We report the electronic permittivity and band gap of 7 crystals that contain magnesium, calculated at the r2SCAN+D4 level with the unnamed plane-wave code. The structures used here come from relaxations with r2SCAN. Mean atomic mass is derived from composition, not from the calculations.

<table>
<tr><th>crystal</th><th>structure</th><th>mean atomic mass (u)</th><th>electronic relative permittivity</th><th>band gap (eV)</th></tr>
<tr><td>MgCd2Se3</td><td>Cc</td><td>81.01</td><td>5.539</td><td>1.7</td></tr>
<tr><td>MgSiP2</td><td>I-42d</td><td>28.58</td><td>7.714</td><td>1.6</td></tr>
<tr><td>MgZnO2</td><td>P3m1</td><td>30.42</td><td>3.743</td><td>3.0</td></tr>
<tr><td>CaMg3Se4</td><td>Cm</td><td>53.61</td><td>4.140</td><td>3.2</td></tr>
<tr><td>Mg5Zn2O7</td><td>C2/m</td><td>26.02</td><td>3.433</td><td>3.7</td></tr>
<tr><td>NaMgF3</td><td>Pnma</td><td>20.86</td><td>1.902</td><td>8.0</td></tr>
<tr><td>MgZn4O5</td><td>C2/m</td><td>36.58</td><td>4.343</td><td>2.1</td></tr>
</table>

Where the band gap is larger, the electronic permittivity is usually lower. This does not hold for CaMg3Se4 and MgZnO2: CaMg3Se4 has the larger band gap (3.2 eV against 3.0 eV), but its electronic permittivity is higher (4.140 against 3.743). With 7.714, the electronic permittivity of MgSiP2 is the highest in the set. At the other end, NaMgF3 has 1.902.